### Crystals of space group Cmcm: calculated bulk modulus, Young's modulus and mean nearest-neighbour distance

We report the bulk modulus, Young's modulus and mean nearest-neighbour distance of 14 crystals of space group Cmcm, calculated at the PET-OMAD-S level with UPET.

| crystal | bulk modulus (GPa) | Young's modulus (GPa) | mean nearest-neighbour distance (Å) |
|---|---|---|---|
| RhRu3 | 317 | 447.24 | 2.63 |
| Pd3Mo2 | 239 | 244.65 | 2.72 |
| ScSi | 103 | 170.69 | 2.58 |
| Zn2PdPt | 168 | 169.67 | 2.63 |
| TiAl2 | 98 | 158.11 | 2.72 |
| MoO3 | 110 | 125.93 | 1.78 |
| SiGe2 | 72 | 111.24 | 2.39 |
| Si | 78 | 109.72 | 2.34 |
| CaSi | 54 | 98.13 | 2.74 |
| CaGe | 48 | 84.17 | 2.82 |
| Sn | 35 | 36.31 | 2.82 |
| NaMg2 | 22 | 27.48 | 3.18 |
| RbCuS2 | 18 | 14.28 | 2.47 |
| CsAg2I3 | 10 | 13.30 | 2.98 |

- On the whole, the data show a positive tendency, with a higher bulk modulus mostly found alongside a higher Young's modulus.
- One exception is ScSi relative to Zn2PdPt. The Young's modulus is 170.69 GPa for ScSi and 169.67 GPa for Zn2PdPt, but the bulk modulus of ScSi, 103 GPa, is lower than the 168 GPa of Zn2PdPt.
- RhRu3 shows the highest bulk modulus of the set (317 GPa). At the other end lies CsAg2I3, with 10 GPa.